Using FLEUR MaX-R8.1 with PBE, we calculated the band gaps of 12 crystals that contain oxygen. Here are the numbers. We took structures that had already been relaxed with PBEsol. Unlike the other columns, the mean atomic mass is simply worked out from the formula.

| crystal | mean atomic mass (u) | band gap (eV) |
|---|---|---|
| Cs2TaNbO6 (Fm-3m) | 64 | 1.62 |
| CrIn2O6 (P-31m) | 42 | 0.50 |
| Nb3WO8 (P2/m) | 49 | 0.00 |
| CaY2CrO6 (R-3) | 37 | 0.00 |
| AlGaO3 (Pm) | 29 | 2.93 |
| KTaO3 (R-3) | 54 | 4.63 |
| LuBi2BrO4 (P4/mmm) | 92 | 1.36 |
| ZnCdSiGeO6 (R3) | 37 | 2.12 |
| SiGe2PbO8 (Cmmm) | 42 | 0.77 |
| Sr2ZrPbO6 (Fm-3m) | 57 | 2.76 |
| Lu2Zr2O7 (Fd-3m) | 59 | 2.29 |
| ZrGeO4 (P-4m2) | 38 | 1.12 |

We see no clear link between the mean atomic mass and the band gap for these crystals.